The table below gives the effective hole mass, minimum direct gap and volume per atom of 6 crystals of four elements, as calculated with PBEsol in VASP.

```
crystal	hole mass (mₑ)	minimum direct gap (eV)	volume per atom (Å³)
KLaZr2O6 (I-42m)	1.3	3.72	13.682
BaSr3Si4N8 (Cm)	0.8	2.76	14.028
Li5AgSO2 (P4/mmm)	1.1	2.56	12.899
Li3Ag3I5Br (P3m1)	0.7	1.48	25.640
Al4SbAsP2 (Cm)	0.3	0.75	23.081
Zn3Cd3Te5S (Cm)	0.2	0.60	29.241
```

- At the upper end of the range in volume per atom stands Zn3Cd3Te5S, with 29.241 Å³. At the lower end stands Li5AgSO2, with 12.899 Å³.
- Taken as a whole, the table shows a smaller volume per atom for crystals whose effective hole mass is larger.
- An exception is found in KLaZr2O6 and Li5AgSO2. The effective hole mass of KLaZr2O6 is larger (1.3 mₑ against 1.1 mₑ), but its volume per atom, at 13.682 Å³, is larger than that of Li5AgSO2, at 12.899 Å³.